For 9 crystals of space group P4/nmm that contain germanium we calculated the Poisson's ratio, elastic constant C33 and transverse speed of sound with PET-OMat-S in UPET, and the table collects the results.

```
crystal   Poisson's ratio  C33 (GPa)  transverse speed of sound (km/s)
ThPt2Ge2             0.42      185.7                               1.3
EuPd2Ge2             0.38      127.0                               1.7
CoPdGe               0.36      262.4                               2.2
LiAlGe               0.28       69.8                               2.5
ZrAgGe2              0.28      130.4                               2.5
MnZnGe               0.30      224.0                               2.7
ZrNiGe2              0.27      163.8                               2.9
WSiGe                0.21      345.6                               3.5
MoSiGe               0.19      315.2                               4.2
```

The Poisson's ratio is highest for ThPt2Ge2 (0.42) and lowest for MoSiGe (0.19). If you sort by transverse speed of sound, the Poisson's ratio tends to drop as you go along. It is a tendency, not a strict rule. Not every pair fits. For MnZnGe the transverse speed of sound is 2.7 km/s and for LiAlGe it is 2.5 km/s, so MnZnGe is ahead there. Its Poisson's ratio, however, is higher: 0.30 for MnZnGe, 0.28 for LiAlGe.